# Computed volume per atom and density across crystals that contain tellurium

Calculated volume per atom and density are given for 7 crystals that contain tellurium, using optB86b-vdW as implemented in VASP. Mean atomic masses follow directly from the chemical formulae and were not computed.

\begin{tabular}{lrrrr}
\hline
crystal & structure & mean atomic mass (u) & volume per atom (Å³) & density (g/cm³) \\
\hline
BeTe & zinc blende & 68.3 & 22.57 & 5.03 \\
InTe & I4/mcm & 121.2 & 31.86 & 6.32 \\
InTe & rock salt & 121.2 & 30.36 & 6.63 \\
HgTe & zinc blende & 164.1 & 35.71 & 7.63 \\
HfTe2 & CdI2 type & 144.6 & 29.70 & 8.08 \\
PdTe2 & CdI2 type & 120.5 & 24.65 & 8.12 \\
PtTe2 & CdI2 type & 150.1 & 24.99 & 9.97 \\
\hline
\end{tabular}

Where the volume per atom is larger, the mean atomic mass is usually higher too. An exception is InTe (I4/mcm), whose volume per atom of 31.86 Å³ exceeds that of PtTe2 (24.99 Å³), yet whose mean atomic mass (121.2 u) is lower than that of PtTe2 (150.1 u).